# Maximum gap near the Fermi level and maximum atomic spin moment of mercury-doped crystals that contain oxygen

The table lists maximum gap near the Fermi level and maximum atomic spin moment for 6 mercury-doped crystals that contain oxygen. All values were calculated with LDA in CP2K. All crystals were relaxed with r2SCAN first.

```
crystal	crystal structure	defect	max. gap near the Fermi level (eV)	max. spin moment of an atom (μB)
MgAlInO4	Imma	Hg-doped, cell of 28 atoms	1.4	0.17
LaGaO3	R-3c	Hg-doped, cell of 30 atoms	2.2	0.17
Al2O3	R-3c	Hg-doped, cell of 70 atoms	4.1	0.16
NaIO2F2	Cmcm	Hg-doped, cell of 24 atoms	2.1	0.67
LaAlO3	R-3c	Hg-doped, cell of 70 atoms	3.2	0.20
InGaZnO4	R3m	Hg-doped, cell of 28 atoms	0.6	0.16
```

Sorting by maximum gap near the Fermi level does not bring out any clear order in maximum atomic spin moment.